Crystals that contain zirconium: density and formation energy

Here we give the density and formation energy of 10 crystals that contain zirconium. The values come from r2SCAN calculations in VASP 6.6.1. Unlike the other columns, the mean atomic mass follows directly from the formula.

```
crystal,structure,mean atomic mass (u),density (g/cm³),formation energy (eV/atom)
Sr2ZrTiO6,Pmm2,41.0,5.12,-3.53
Zr2HfNbO8,Cm,48.5,5.77,-3.50
ZrMo3C2N2,P-3m1,53.9,8.17,-0.30
Zr2Mo2SiC3,P6_3mc,54.8,7.06,-0.55
ZrSeO,half-Heusler,62.1,5.82,-1.70
ZrSeS,C2,67.4,4.44,-1.69
ZrPdTe2S2,P2/m,86.2,5.91,-0.73
Zr5AlSn3,P6_3/mcm,93.2,7.19,-0.66
ZrHfPdSi,Pm,101.1,9.19,-0.69
ZrHfRe4,P6_3mc,169.1,16.33,-0.45
```

The formation energy and the density tend to rise together. A higher formation energy usually comes with a higher density. Among the departures from this tendency is Zr2Mo2SiC3. Its formation energy of -0.55 eV/atom exceeds the -0.69 eV/atom of ZrHfPdSi, whereas its density (7.06 g/cm³) is lower than the 9.19 g/cm³ found for ZrHfPdSi. Of all crystals here, ZrHfRe4 has the highest density. Its value is 16.33 g/cm³. The lowest density belongs to ZrSeS, with 4.44 g/cm³. Of the crystals here, 3 contain hafnium. For them the mean density is 10.43 g/cm³, against 6.24 g/cm³ for the others.